### Calculated gap between filled and empty levels and maximum atomic spin moment for point defects in crystals that contain calcium

Calculated gap between filled and empty levels and maximum atomic spin moment are given for 11 point defects in crystals that contain calcium. The calculations were done with PBEsol in CP2K. For the structures, an earlier relaxation with r2SCAN was used.

```
crystal      crystal structure                        defect  gap between filled and empty levels (eV)  max. spin moment of an atom (μB)
CaF2                  fluorite    Nb-doped, cell of 24 atoms                                     0.000                              1.07
CaSeO4                  I4_1/a  Ca vacancy, cell of 23 atoms                                     0.000                              0.32
Ca3LiMgB3N6               R-3m     O-doped, cell of 28 atoms                                     0.000                              0.45
CaWO4                   I4_1/a                        25% Bi                                     0.000                              0.50
CaSnO3                     R-3    Ga-doped, cell of 40 atoms                                     0.000                              0.13
SrCaOsH6                 F-43m    Re-doped, cell of 36 atoms                                     0.000                              1.03
CaCO3                     R-3c  Ca vacancy, cell of 39 atoms                                     0.000                              0.17
CaCdC2O6                   R-3    Ag-doped, cell of 40 atoms                                     0.000                              0.35
CaGe2O5                   Pbam    Ga-doped, cell of 32 atoms                                     0.047                              0.23
SrCa3F8                  Pm-3m                       12.5% O                                     0.297                              0.93
CaV2O6                    C2/m    Sn-doped, cell of 27 atoms                                     0.312                              0.89
```

At the top of the range in maximum atomic spin moment stands Nb-doped CaF2, with 1.07 μB. At the bottom stands Ga-doped CaSnO3, with 0.13 μB. In this table, no clear relation is seen between gap between filled and empty levels and maximum atomic spin moment. The crystals that contain oxygen number 7. A mean maximum atomic spin moment of 0.37 μB is found for them, against 0.87 μB for the rest.